**Crystals of space group Cmmm compared by mean nearest-neighbour distance, formation energy and density**

The 10 crystals of space group Cmmm in this table are compared by mean nearest-neighbour distance, formation energy and density. The calculations used PET-OMAD-S and were run in UPET. The mean atomic mass is not a calculated result. It follows directly from the chemical formula.

```
crystal     mean nearest-neighbour distance (Å)  formation energy (eV/atom)  density (g/cm³)  mean atomic mass (u)
TaNbW12                                   2.728                       -0.02             18.5                 177.1
NbW5                                      2.730                       -0.03             17.5                 168.7
Pt6Si2Ge                                  2.465                       -0.63             15.3                 144.4
TiW2                                      2.684                       -0.04             14.7                 138.5
BaHfInSi2                                 2.747                       -0.30              6.9                  97.4
Zr2Ag                                     2.956                       -0.01              8.1                  96.8
HfTiN                                     2.119                       -1.43              9.8                  80.1
LaYRu4Si4                                 2.529                       -0.89              7.4                  74.4
Ge3SnS4                                   2.684                       -0.31              4.8                  58.1
Ti6TaNbSi8                                2.582                       -0.55              5.6                  49.1
```

As a rule, a higher density goes with a higher mean atomic mass, though not in every case. HfTiN and BaHfInSi2 run against this tendency. Although the density of HfTiN is higher, 9.8 g/cm³ as against 6.9 g/cm³, its mean atomic mass (80.1 u) is lower than that of BaHfInSi2 (97.4 u).

Density is mean atomic mass divided by volume per atom. For BaHfInSi2 the mean atomic mass is larger than for HfTiN, but the volume per atom is larger still: 23.384 Å³ against 13.540 Å³. Therefore BaHfInSi2 is less dense. Of the crystals in the table, 3 contain tungsten. Their mean density is 16.9 g/cm³, against 8.3 g/cm³ for the remaining crystals. Whether every crystal listed here can actually be made is not settled by such calculations, and some are known only on paper.